This entry records bulk modulus and transverse speed of sound of 12 crystals of space group Pm-3m. The values were calculated with AM05, using SIESTA 5.4.2.

| crystal | bulk modulus (GPa) | transverse speed of sound (km/s) |
|---|---|---|
| K4I3Cl | 11 | 1.502 |
| K4HI3 | 11 | 1.509 |
| K4H3I | 12 | 2.043 |
| K4ICl3 | 14 | 1.874 |
| Rb3NaF4 | 28 | 2.036 |
| RbNa3F4 | 39 | 2.797 |
| Ba3GeO | 41 | 2.226 |
| Ba3SnO | 41 | 2.230 |
| Y3InN | 91 | 3.376 |
| TiO | 224 | 3.473 |
| NbO | 264 | 4.667 |
| Ta3MoC4 | 350 | 4.136 |

In most pairs of crystals, the one with the higher bulk modulus also had the higher transverse speed of sound. Against this tendency, Ba3GeO had a higher bulk modulus than RbNa3F4 (41 GPa and 39 GPa) but a lower transverse speed of sound (2.226 km/s and 2.797 km/s). At the top of the range in transverse speed of sound stood NbO with 4.667 km/s, and at the bottom K4I3Cl with 1.502 km/s.